Listed below are the surface energy and electron affinity of 20 films that contain magnesium. All values were calculated with r2SCAN in the unnamed code.

| crystal | crystal structure | film | surface energy (J/m²) | electron affinity (eV) |
|---|---|---|---|---|
| MgNb2S4(001) | Pnnm | 6.7 Å | 1.54 | 4.04 |
| Mg2Zn3CdO6(10-10) | P31m | 14.9 Å | 1.29 | 3.97 |
| MgGaInO4(11-20) | R3m | 8.4 Å | 1.36 | 3.84 |
| MgCdSe2(11-20) | R3m | 8.6 Å | 0.44 | 3.81 |
| Mg2InCuS4(100) | I-42m | 14.0 Å | 1.24 | 3.73 |
| MgBe2As2(11-20) | P-3m1 | 15.1 Å | 0.77 | 3.56 |
| Mg2Cd3Te3Se2(010) | Cm | 6.7 Å | 0.38 | 3.46 |
| Mg2Hg2SeS3(11-20) | R3m | 4.2 Å | 0.28 | 3.43 |
| MgSn2Pb2Se5(010) | Imm2 | 12.0 Å | 0.12 | 3.41 |
| MgZn4Te5(11-20) | R3m | 8.7 Å | 0.31 | 3.13 |
| MgSe(11-20) | wurtzite | 8.4 Å | 0.50 | 3.05 |
| MgZnO2(110) | P4/mmm | 12.7 Å | 0.95 | 2.68 |
| MgSiN2(11-20) | P3m1 | 9.3 Å | 0.97 | 2.66 |
| Mg4SiGe(101) | P4/mmm | 10.9 Å | 0.66 | 2.64 |
| Mg5Zn2O7(100) | C2/m | 9.4 Å | 1.45 | 2.17 |
| MgO(11-20) | wurtzite | 6.6 Å | 1.55 | 2.16 |
| MgTiO3(0001) | R-3 | 13.9 Å | 1.21 | 1.98 |
| Mg4ZnO5(010) | Immm | 6.3 Å | 1.04 | 1.78 |
| MgH2(001) | rutile | 18.0 Å | 0.81 | 1.64 |
| BaMgF4(010) | Cmc2_1 | 7.3 Å | 0.36 | 1.08 |

Among these crystals, MgNb2S4(001) has the largest electron affinity, at 4.04 eV, and BaMgF4(010) the smallest electron affinity, at 1.08 eV. The data show no clear connection between the surface energy and the electron affinity. Crystals that contain cadmium (3 in the table) average 3.75 eV in electron affinity, the others 2.76 eV. With almost equal surface energy (1.54 J/m² vs. 1.55 J/m²), MgNb2S4(001) and MgO(11-20) still differ clearly in electron affinity (4.04 eV vs. 2.16 eV).